### Table of substitution energy and change in volume per atom for cadmium-doped crystals

Using the unnamed code with PBEsol, we computed the substitution energy and change in volume per atom of 10 cadmium-doped crystals. The results are listed in the table.

| crystal | crystal structure | defect | substitution energy (eV) | change in volume (%) |
|---|---|---|---|---|
| Y3SnC | Pm-3m | Cd-doped, cell of 40 atoms | 1.24 | 0.272 |
| GaAgSe2 | I-42d | Cd-doped, cell of 40 atoms | 0.85 | 0.851 |
| Nb3Sn | Pm-3n | Cd-doped, cell of 32 atoms | 1.70 | -0.167 |
| Si3N4 | P31c | Cd-doped, cell of 28 atoms | 8.19 | 5.008 |
| Ba2MgInGe2 | Pmm2 | Cd-doped, cell of 24 atoms | -0.09 | -0.193 |
| AlCu | C2/m | Cd-doped, cell of 30 atoms | 0.54 | 1.203 |
| CaLiSn | P-6m2 | Cd-doped, cell of 36 atoms | -0.15 | 0.220 |
| In3AgP2Se2 | P-4m2 | Cd-doped, cell of 32 atoms | 0.60 | -0.524 |
| ThIr | Cmcm | Cd-doped, cell of 24 atoms | 1.88 | 1.855 |
| AlIn3N4 | P-43m | Cd-doped, cell of 32 atoms | 4.86 | 2.660 |

I found that a larger change in volume per atom usually went together with a higher substitution energy. This did not hold for Cd-doped AlCu and Cd-doped Nb3Sn. The change in volume per atom of Cd-doped AlCu was larger, 1.203 % against -0.167 %, yet its substitution energy was lower, 0.54 eV against 1.70 eV. Another exception was Cd-doped CaLiSn compared with Cd-doped In3AgP2Se2. With 0.220 %, Cd-doped CaLiSn had the larger change in volume per atom (against -0.524 % for Cd-doped In3AgP2Se2), yet we obtained a lower substitution energy for Cd-doped CaLiSn, -0.15 eV against 0.60 eV.

Only neutral defects were considered, with energies given relative to exchanging atoms with the pure elements.